## Antimony-doped crystals that contain nitrogen compared by distance to the site's neighbours, substitution energy and density of states near the Fermi level

For 10 antimony-doped crystals that contain nitrogen, the distance to the site's neighbours, substitution energy and density of states near the Fermi level below were computed with r2SCAN using VASP 6.6.1.

\begin{tabular}{lrrrrr}
\hline
crystal & crystal structure & defect & mean distance to neighbours (Å) & substitution energy (eV) & DOS within 0.4 eV of the Fermi level (states/eV per atom) \\
\hline
NbN & WC type & Sb-doped, cell of 36 atoms & 2.383 & 5.72 & 0.1 \\
ZrN & rock salt & Sb-doped, cell of 32 atoms & 2.317 & 7.18 & 0.3 \\
TiNb2MoN4 & P-6m2 & Sb-doped, cell of 32 atoms & 2.282 & 5.36 & 0.5 \\
Zr2TaNb5N5 & Pmm2 & Sb-doped, cell of 26 atoms & 2.457 & 4.25 & 0.5 \\
Nb2VCN2 & P-6m2 & Sb-doped, cell of 24 atoms & 2.281 & 6.22 & 0.4 \\
NbCrN & P4/nmm & Sb-doped, cell of 24 atoms & 2.372 & 5.81 & 0.4 \\
W2MoN3 & P-6m2 & Sb-doped, cell of 24 atoms & 2.599 & -0.10 & 0.3 \\
Ti2NbMoN4 & P-3m1 & Sb-doped, cell of 32 atoms & 2.356 & 5.04 & 0.5 \\
Zr2TaNbN4 & Pmm2 & Sb-doped, cell of 32 atoms & 2.371 & 6.09 & 0.3 \\
TaNbVN3 & P3m1 & Sb-doped, cell of 24 atoms & 2.345 & 6.10 & 0.1 \\
\hline
\end{tabular}

In most pairs of crystals, the one with the larger distance to the site's neighbours has the lower substitution energy. Sb-doped Zr2TaNbN4 goes against this: its distance to the site's neighbours is larger than that of Sb-doped TiNb2MoN4 (2.371 Å against 2.282 Å), yet its substitution energy is higher (6.09 eV against 5.36 eV). Mean substitution energy: 3.43 eV for the 3 crystals that contain molybdenum, 5.91 eV for the rest. The defects are neutral, and their energies are for atoms exchanged with the pure elements.